# Calculated density, band gap, volume per atom and formation energy of crystals of space group C2

Calculations with PBE in VASP gave the density, band gap, volume per atom and formation energy of the 17 crystals of space group C2 in this table.

| crystal | density (g/cm³) | band gap (eV) | volume per atom (Å³) | formation energy (eV/atom) |
|---|---|---|---|---|
| Sc2GaInN4 | 5.947 | 1.237 | 11.54 | -0.81 |
| YScSi2O7 | 3.654 | 4.610 | 12.48 | -3.21 |
| NaYC2O6 | 3.085 | 4.664 | 12.48 | -2.15 |
| Al3As2PO12 | 2.925 | 4.074 | 14.31 | -2.21 |
| Al2Ga4AsP2N3 | 4.494 | 0.245 | 15.76 | -0.42 |
| Ta4As3P | 11.826 | 0.000 | 17.19 | -0.62 |
| Hf3WSi2 | 12.264 | 0.000 | 17.50 | -0.57 |
| Zr7HfSi8 | 6.131 | 0.000 | 17.64 | -0.93 |
| GaAlAs2 | 4.328 | 0.901 | 23.65 | -0.42 |
| GaAgSeS | 5.018 | 0.536 | 23.88 | -0.47 |
| In2Au3Pb | 11.908 | 0.000 | 23.89 | -0.06 |
| Rb3NaH4 | 2.434 | 2.845 | 24.17 | -0.13 |
| In2SeS2 | 5.117 | 0.000 | 24.19 | -0.49 |
| K2FeCoSe4 | 3.848 | 0.000 | 27.45 | -0.67 |
| In4SbAsP2 | 5.041 | 0.000 | 29.56 | -0.18 |
| AlInTeS | 4.175 | 0.535 | 29.97 | -0.37 |
| AlGa3Bi2Sb2 | 5.872 | 0.000 | 31.73 | -0.06 |

Crystals with a larger band gap mostly have a lower density. Sc2GaInN4 and K2FeCoSe4 go against it. Although the band gap of Sc2GaInN4 (1.237 eV) is larger than that of K2FeCoSe4 (0.000 eV), its density (5.947 g/cm³) is higher than the 3.848 g/cm³ of K2FeCoSe4. Hf3WSi2 has the highest density in the table, 12.264 g/cm³. Rb3NaH4 has the lowest density, 2.434 g/cm³.

As a rule, PBE volumes are slightly above measured ones, so PBE densities are slightly below.